The minimum direct gap and mean nearest-neighbour distance reported here for 20 crystals that contain oxygen are calculated values. I obtained them with WC, as implemented in SIESTA 5.4.2, and list them in the table.

```
crystal             minimum direct gap (eV)  mean nearest-neighbour distance (Å)
ScAl3O6 (Cm)                          4.365                                 1.82
K3TaO8 (I-42m)                        3.222                                 1.84
ScGaO3 (R-3c)                         2.969                                 1.88
Ta2O5 (I4/mmm)                        1.507                                 1.91
GeSnO4 (P2/c)                         1.004                                 1.93
Lu2AlGaO6 (Cm)                        3.142                                 1.94
Mg3Zn5O8 (Pm)                         1.591                                 1.95
LaLuAl2O6 (Imm2)                      4.314                                 1.98
LuGaO3 (C2/m)                         3.037                                 2.00
Ta2Cd2O7 (Fd-3m)                      2.454                                 2.04
Hf2ZnCdO6 (R3)                        3.546                                 2.05
ScInO3 (R-3)                          3.201                                 2.08
ZrHfO4 (Cmmm)                         3.526                                 2.08
Sr2LaTaO6 (Pmm2)                      2.606                                 2.10
Sr2ZrTiO6 (I4/m)                      2.657                                 2.10
RbIO3 (R3m)                           1.599                                 2.12
HfTiPb2O6 (P4/mmm)                    1.654                                 2.14
LuScO3 (P3m1)                         3.941                                 2.15
BaSrHfTiO6 (Pmmm)                     2.433                                 2.16
CuSbSeO (R3m)                         1.127                                 2.26
```

Knowing the minimum direct gap of a crystal here gives no clear indication of its mean nearest-neighbour distance. Averaged over the 3 crystals that contain aluminium, the minimum direct gap is 3.940 eV. For the other crystals the mean is 2.475 eV. I find the largest minimum direct gap for ScAl3O6 (4.365 eV) and the smallest minimum direct gap for GeSnO4 (1.004 eV).